Calculated mean nearest-neighbour distance and in-plane Young's modulus for sheets that contain iodine

Calculations with PET-OMat-S in UPET provide the mean nearest-neighbour distance and in-plane Young's modulus of the 8 sheets that contain iodine compiled below.

```
crystal	mean nearest-neighbour distance (Å)	in-plane Young's modulus (N/m)
Mg2IBr3	2.68	15
ScTeI	2.92	33
YTeI	3.06	27
BiTeI	3.14	24
SnI2	3.22	14
SnPbI4	3.24	14
InI	3.24	11
PbI2	3.28	13
```

With 3.28 Å, PbI2 shows the largest mean nearest-neighbour distance of the crystals listed, whereas Mg2IBr3 shows the smallest mean nearest-neighbour distance, 2.68 Å. Across the table, mean nearest-neighbour distance and in-plane Young's modulus tend to run in opposite directions: crystals with a larger mean nearest-neighbour distance mostly have a lower in-plane Young's modulus. YTeI and Mg2IBr3 run counter to this trend. The mean nearest-neighbour distance is 3.06 Å for YTeI and 2.68 Å for Mg2IBr3, whereas the in-plane Young's modulus is 27 N/m and 15 N/m, so that the in-plane Young's modulus of YTeI is higher despite its larger mean nearest-neighbour distance.